This table brings together the Poisson's ratio, phonon-limited resistivity at 300 K and c-axis Drude plasma energy of 15 crystals of space group I-4m2. The numbers come from calculations with PBEsol in the unnamed plane-wave code.

```
crystal,Poisson's ratio,resistivity from phonons at 300 K (μΩ cm),c-axis Drude plasma energy (eV)
SrCuAgGe2,0.2836,11.7,6.7
Ta2Mo2CN,0.2642,28.0,4.4
TiAl2Ag,0.2964,29.0,5.4
CuAg2Sn,0.3944,9.4,5.7
PdPtGe,0.3862,6.1,8.7
AlCuAu2,0.4107,10.9,5.4
HfPtRuSi2,0.3065,21.8,6.1
TiWC,0.2975,45.1,2.9
InNiAu2,0.4162,11.1,7.5
Cu2AgPt,0.4056,3.4,6.6
InAgAu2,0.4031,8.0,6.8
TiAl2Ir,0.3206,43.5,6.1
TiNbAl2,0.2852,29.9,4.5
VWC,0.2625,43.0,2.2
InCuAg2,0.3960,5.4,8.7
```

The phonon-limited resistivity at 300 K and the Poisson's ratio pull in opposite directions. A higher phonon-limited resistivity at 300 K usually means a lower Poisson's ratio. An exception to this trend shows up with TiAl2Ir and SrCuAgGe2. Although TiAl2Ir has the higher phonon-limited resistivity at 300 K of the two (43.5 μΩ cm against 11.7 μΩ cm), its Poisson's ratio is higher, at 0.3206 against 0.2836.